The table lists the distance to the site's neighbours and change in volume per atom of 12 point defects in crystals that contain indium, calculated with PET-OMat-S in UPET.

| crystal | crystal structure | defect | mean distance to neighbours (Å) | change in volume (%) |
|---|---|---|---|---|
| AlIn2N3 | P3m1 | Hg-doped, cell of 24 atoms | 2.3279 | 3.820 |
| LiInTe2 | I-42d | Na-doped, cell of 32 atoms | 2.9974 | 2.182 |
| AlGa2In3P6 | P3m1 | Pb-doped, cell of 36 atoms | 2.6982 | 2.150 |
| In2B3N5 | Imm2 | 20% C | 1.7735 | 1.873 |
| GaInS3 | Cm | Sn-doped, cell of 30 atoms | 2.4325 | 1.222 |
| In4Sb3As | P-43m | 6.25% Sn | 2.8484 | 0.523 |
| Al3Ga2InP6 | Cm | Zn-doped, cell of 36 atoms | 2.3769 | 0.056 |
| Ga2InN3 | P3m1 | Sn-doped, cell of 36 atoms | 2.0590 | −0.247 |
| In3AsPN | P3m1 | Si-doped, cell of 54 atoms | 2.5609 | −0.283 |
| AlGaIn2Sb4 | R3m | Hg-doped, cell of 32 atoms | 2.8050 | −0.358 |
| Mg2InAgTe4 | I-42m | Si-doped, cell of 32 atoms | 2.6239 | −1.450 |
| AlIn5As2P4 | Cm | N-doped, cell of 36 atoms | 2.2139 | −2.872 |

- Hg-doped AlIn2N3 shows the largest change in volume per atom, 3.820 %. At the other end, N-doped AlIn5As2P4 has the smallest change in volume per atom, −2.872 %.
- We find no clear link between the distance to the site's neighbours and the change in volume per atom in this set.
- The 3 crystals that contain arsenic have a mean change in volume per atom of −0.877 %, compared with 1.028 % for the others.